Films that contain barium: electron affinity, ionisation energy and band gap

Below are the electron affinity, ionisation energy and band gap of 18 films that contain barium. All values come from HSE06@PBE calculations run in GPAW. All calculations use crystal structures relaxed previously with r2SCAN.

```
crystal          crystal structure    film  electron affinity (eV)  ionisation energy (eV)  band gap (eV)
BaO(001)                 rock salt  11.0 Å                     0.9                    4.23           3.31
BaSrF4(100)                 P4/nmm   4.2 Å                     0.9                    8.64           7.70
BaO2(001)                   I4/mmm   3.4 Å                     1.1                    5.50           4.38
BaCSNCl(010)                P2_1/m   7.0 Å                     1.2                    6.13           4.93
CsBaI3(001)                   Pnma  10.1 Å                     1.5                    6.18           4.66
BaSnS2(010)                 P2_1/c   6.2 Å                     1.6                    4.38           2.83
BaH2(100)                     Pnma   9.9 Å                     1.7                    5.44           3.79
BaNa2S2(11-20)               P-3m1  11.4 Å                     1.8                    5.06           3.27
Ba3P4(010)                    Fdd2   9.2 Å                     1.9                    3.09           1.22
BaSe(110)                rock salt  11.6 Å                     2.0                    4.34           2.36
BaTeO3(001)                 P2_1/m  13.5 Å                     2.2                    6.06           3.88
Ba2YNbO6(110)                Fm-3m  12.0 Å                     2.5                    6.38           3.91
BaCdSbF(100)                P4/nmm   6.8 Å                     2.6                    3.47           0.92
BaSe2(010)                    C2/c   9.6 Å                     3.1                    4.88           1.80
BaCd2As2(10-11)              P-3m1   6.9 Å                     3.4                    4.49           1.07
BaTeS2(100)                P-42_1m  10.8 Å                     3.8                    5.63           1.84
BaMoS4(001)                 I4_1/a  12.2 Å                     4.1                    6.36           2.23
BaZrS3(100)                   Pnma  10.6 Å                     4.2                    6.35           2.13
```

Crystals with a larger electron affinity mostly have a smaller band gap. Compare Ba2YNbO6(110) and BaSnS2(010): the electron affinity is 2.5 eV for Ba2YNbO6(110) and 1.6 eV for BaSnS2(010), while the band gap is 3.91 eV and 2.83 eV. So the crystal with the larger electron affinity here has the larger band gap.